## Computed minimum direct gaps for crystals that contain zinc

Listed below are 7 crystals that contain zinc together with their minimum direct gaps. These values were obtained from LDA calculations in GPAW. The crystal structures used here had previously been relaxed with PBE. It should be kept in mind that the mean atomic mass follows from the composition and was not calculated.

\begin{tabular}{lrrr}
\hline
crystal & structure & minimum direct gap (eV) & mean atomic mass (u) \\
\hline
MgZnF4 & I4\_1/amd & 4.08 & 27.6 \\
ZnSnF6 & Pm & 1.33 & 37.3 \\
Zn2GeO3 & P3m1 & 0.99 & 41.9 \\
ZnCdSn2O6 & R3 & 0.99 & 51.1 \\
CdZnS2 & P3m1 & 1.04 & 60.5 \\
ZnCd2S3 & Imm2 & 0.98 & 64.4 \\
ZnGa2Te4 & I-4 & 0.86 & 102.2 \\
\hline
\end{tabular}

The largest minimum direct gap in the table belongs to MgZnF4 (4.08 eV). The smallest belongs to ZnGa2Te4 (0.86 eV). The minimum direct gap tends to decrease as the mean atomic mass increases. Crystals whose mean atomic mass is higher mostly show a smaller minimum direct gap. One exception is CdZnS2, compared with Zn2GeO3. Although the mean atomic mass of CdZnS2 is higher (60.5 u against 41.9 u), its minimum direct gap (1.04 eV) is larger than that of Zn2GeO3 (0.99 eV).